# Gap between filled and empty levels and maximum atomic spin moment of arsenic-doped crystals

For 10 arsenic-doped crystals we calculated the gap between filled and empty levels and maximum atomic spin moment with r2SCAN, using VASP, and the results are collected in the following table. The calculations start from structures that had already been relaxed with PBEsol.

| crystal | crystal structure | defect | gap between filled and empty levels (eV) | max. spin moment of an atom (μB) |
|---|---|---|---|---|
| Na14Mn2O9 | P-3 | As-doped, cell of 25 atoms | 0.00 | 3.997 |
| BiFeO3 | R3c | As-doped, cell of 30 atoms | 0.00 | 3.945 |
| Ba3Zr2O7 | I4/mmm | As-doped, cell of 24 atoms | 0.23 | 0.369 |
| Ca3SiO5 | R3m | As-doped, cell of 27 atoms | 0.00 | 0.363 |
| In2PO5 | P-1 | As-doped, cell of 32 atoms | 0.49 | 0.339 |
| Mg4Te3Se | P-4m2 | As-doped, cell of 32 atoms | 0.70 | 0.328 |
| YTaO4 | P2/c | As-doped, cell of 24 atoms | 0.63 | 0.327 |
| LaAlO3 | R-3c | As-doped, cell of 40 atoms | 0.41 | 0.326 |
| MgCdSeS | R3m | As-doped, cell of 28 atoms | 0.51 | 0.317 |
| CaY2Te2Se2 | P2/m | As-doped, cell of 28 atoms | 0.63 | 0.307 |

The 3 crystals that contain selenium have a mean gap between filled and empty levels of 0.61 eV, the others one of 0.25 eV. On the whole, the maximum atomic spin moment goes down as the gap between filled and empty levels goes up: where the gap between filled and empty levels is larger, the maximum atomic spin moment tends to be smaller. As-doped Mg4Te3Se and As-doped MgCdSeS go against this. Although As-doped Mg4Te3Se has the larger gap between filled and empty levels of the two, 0.70 eV against 0.51 eV, its maximum atomic spin moment is larger, 0.328 μB against 0.317 μB.